### Table of density and mean nearest-neighbour distance for crystals that contain iron

We computed the density and mean nearest-neighbour distance of 13 crystals that contain iron with LDA in VASP 6.6.1. The values are listed below. Unlike the other columns, the mean atomic mass does not come from the calculations but simply from the formula.

| crystal | structure | mean atomic mass (u) | density (g/cm³) | mean nearest-neighbour distance (Å) |
|---|---|---|---|---|
| Ga4Fe2WMoGe4 | I-42m | 80 | 8.746 | 2.4917 |
| Mn2Fe5Co3 | P4/mmm | 57 | 9.058 | 2.3731 |
| FeNi3Ag2O8 | R-3m | 41 | 6.803 | 1.9203 |
| RbVFeO6 | Imma | 32 | 4.302 | 1.9290 |
| Fe3Ag | Cu3Au type | 69 | 9.536 | 2.5690 |
| FeCoNi | Imm2 | 58 | 9.452 | 2.3954 |
| Cs2FeAsI | Ima2 | 105 | 5.052 | 2.8135 |
| Fe2Pt3 | R-3m | 139 | 17.226 | 2.5082 |
| TiFe8WMo2 | P3m1 | 73 | 10.565 | 2.3887 |
| AlFe2Si | Heusler | 42 | 6.608 | 2.3875 |
| TaAlFe2 | Heusler | 80 | 10.854 | 2.5135 |
| FeHS2 | Pnnm | 30 | 4.508 | 1.7349 |
| MnFeCo | P3m1 | 57 | 9.631 | 2.3714 |

Of all entries, Cs2FeAsI shows the largest mean nearest-neighbour distance, at 2.8135 Å, while FeHS2 shows the smallest mean nearest-neighbour distance, at 1.7349 Å. Looking down the table, one sees that the mean atomic mass mostly follows the mean nearest-neighbour distance: crystals with a larger mean nearest-neighbour distance usually have a higher mean atomic mass. Fe3Ag is an exception to this trend: its mean nearest-neighbour distance is larger than that of Ga4Fe2WMoGe4 (2.5690 Å against 2.4917 Å), yet its mean atomic mass is lower (69 u against 80 u). Ga4Fe2WMoGe4 and Fe2Pt3 have nearly the same mean nearest-neighbour distance (2.4917 Å and 2.5082 Å), but their mean atomic mass differs clearly: 80 u for Ga4Fe2WMoGe4 and 139 u for Fe2Pt3.

LDA usually gives volumes slightly smaller than measured ones, and so densities that are slightly too high.